The table lists the maximum gap near the Fermi level, distance to the site's neighbours and change in volume per atom of 8 point defects in crystals that contain copper, calculated with LDA in VASP.

| crystal | crystal structure | defect | max. gap near the Fermi level (eV) | mean distance to neighbours (Å) | change in volume (%) |
|---|---|---|---|---|---|
| AlInCu2O4 | P2/m | 6.25% As | 0.387 | 2.491 | 2.80 |
| ScInCu2O4 | P-3m1 | Sn-doped, cell of 32 atoms | 0.665 | 2.153 | 2.00 |
| CuCl | Pa-3 | Br-doped, cell of 32 atoms | 0.478 | 2.419 | 1.06 |
| AlCuO2 | R-3m | Zn-doped, cell of 28 atoms | 1.182 | 1.964 | 1.02 |
| Mg4CdCuO6 | P2/m | 8.33% N | 1.717 | 2.108 | 0.37 |
| CuBiSeO | P4/nmm | H-doped, cell of 32 atoms | 0.311 | 2.365 | 0.34 |
| Cu2O | Pn-3m | N-doped, cell of 24 atoms | 0.691 | 1.775 | -0.38 |
| CuAsN2 | I-42d | Si-doped, cell of 32 atoms | 0.334 | 1.744 | -1.41 |

The distance to the site's neighbours ranges from 1.744 Å for Si-doped CuAsN2 to 2.491 Å for AlInCu2O4 with 6.25% As. Crystals with a larger change in volume per atom tend to have a larger distance to the site's neighbours as well, though not without exception. An exception can be seen in Zn-doped AlCuO2 and H-doped CuBiSeO. With a change in volume per atom of 1.02 % against 0.34 %, Zn-doped AlCuO2 has the larger change in volume per atom, and still its distance to the site's neighbours is smaller: 1.964 Å against 2.365 Å for H-doped CuBiSeO.